For 7 crystals of space group Pbam that contain boron I calculated the formation energy, maximum atomic spin moment and lattice parameter c with PBE+U, using VASP 6.6.1, and collected the results below. The mean atomic mass column isn't a calculated result. It follows directly from the formula.

```
crystal   formation energy (eV/atom)  max. spin moment of an atom (μB)  mean atomic mass (u)  c (Å)
GdRuB4                         −0.58                              6.86                  50.3  3.579
GdFeB4                         −0.55                              6.87                  42.7  3.411
GdWB4                          −0.55                              6.86                  64.1  3.652
Gd2Ir5B4                       −0.45                              6.88                 119.9  3.279
Eu2CoB10                       −0.39                              6.61                  36.2  4.213
EuB2C                          −0.21                              6.68                  46.4  4.154
Eu4BC4                          0.18                              6.79                  74.1  4.103
```

The maximum atomic spin moment runs from 6.61 μB for Eu2CoB10 up to 6.88 μB for Gd2Ir5B4. On the whole, maximum atomic spin moment goes down as lattice parameter c goes up: where the lattice parameter c is larger, the maximum atomic spin moment tends to be smaller. Mean maximum atomic spin moment: 6.87 μB for the 4 crystals that contain gadolinium, 6.69 μB for all others.